**Calculated density, Young's modulus, entropy at 298 K and heat capacity at 300 K of elemental crystals**

The table below covers 12 elemental crystals. For each one it gives the density, Young's modulus, entropy at 298 K and heat capacity at 300 K as I computed them with PBEsol in Quantum ESPRESSO.

| crystal | density (g/cm³) | Young's modulus (GPa) | entropy at 298 K (J/(K·mol of atoms)) | isobaric heat capacity at 300 K (J/(K·mol of atoms)) |
|---|---|---|---|---|
| La (P6_3/mmc) | 6.71 | 45.77 | 58 | 25.8 |
| Nb (Fd-3m) | 8.46 | 135.15 | 34 | 24.4 |
| Y (hcp) | 4.73 | 67.41 | 44 | 25.7 |
| Ge (P4_32_12) | 5.91 | 113.13 | 35 | 23.5 |
| Ge (P4_2/mnm) | 4.65 | 86.00 | 33 | 23.3 |
| Na (C2/m) | 1.05 | 7.33 | 48 | 26.3 |
| Cu (P6_3/mmc) | 9.36 | 162.39 | 31 | 24.2 |
| La (hcp) | 6.64 | 33.84 | 61 | 26.1 |
| Ba (bcc) | 3.91 | 15.53 | 62 | 26.0 |
| Zr (P6/mmm) | 6.83 | 119.00 | 39 | 24.9 |
| Ti (P6/mmm) | 4.83 | 163.73 | 30 | 24.2 |
| Ba (fcc) | 3.91 | 12.22 | 63 | 26.2 |

I get the highest density for Cu, 9.36 g/cm³, and the lowest density for Na, 1.05 g/cm³. As a rough trend, the entries with a higher density also have a higher Young's modulus. One case that doesn't fit is La (P6_3/mmc) compared with Ti. The density of La (P6_3/mmc) is 6.71 g/cm³ and that of Ti is 4.83 g/cm³, but the Young's modulus of La (P6_3/mmc) (45.77 GPa) is lower than the 163.73 GPa of Ti. The density of La (P6_3/mmc) (6.71 g/cm³) is very close to that of Zr (6.83 g/cm³). Their Young's modulus is not: I get 45.77 GPa and 119.00 GPa.